### Point defects in crystals that contain bromine and their distance to the site's neighbours and change in volume per atom

This covers 13 point defects in crystals that contain bromine. For each one the table gives distance to the site's neighbours and change in volume per atom, calculated with MACE-MPA-0 in MACE 0.3.16.

| crystal | crystal structure | defect | mean distance to neighbours (Å) | change in volume (%) |
|---|---|---|---|---|
| KBa2AsBr2 | P-6m2 | Sr-doped, cell of 24 atoms | 3.42 | -1.37 |
| NaLiBrCl | R3m | Se-doped, −1.5% biaxial strain in the (0001) plane, cell of 28 atoms | 2.74 | 0.78 |
| LaBi2BrO4 | P4/mmm | 25% Sn | 2.13 | -2.89 |
| Cs2BrCl | R-3m | S-doped, cell of 28 atoms | 3.46 | 0.29 |
| SrLi4Se2Br2 | P4/mmm | Te-doped, cell of 36 atoms | 2.66 | 1.38 |
| Li4Br3Cl | Pm-3m | Te-doped, cell of 32 atoms | 2.82 | 5.63 |
| LiBr | rock salt | 3.7% Mn | 2.70 | -0.58 |
| RbPb2PBr2 | P-6m2 | 25% Se | 3.24 | -1.49 |
| Na4Br3Cl | Pm-3m | 8.33% Te | 3.04 | 4.39 |
| Na4BrCl3 | Immm | 25% Mg, −0.75% biaxial strain in the (100) plane | 2.91 | 1.98 |
| Ag3BrCl2 | Immm | Mg-doped, cell of 30 atoms | 2.62 | 0.87 |
| CuBr | zinc blende | I-doped, cell of 32 atoms | 2.58 | 1.17 |
| WSBr | F-43m | Nb-doped, cell of 24 atoms | 2.46 | 0.92 |

The largest change in volume per atom in the table belongs to Te-doped Li4Br3Cl (5.63 %). The smallest belongs to LaBi2BrO4 with 25% Sn (-2.89 %). Sorting by distance to the site's neighbours doesn't put the changes in volume per atom in any clear order.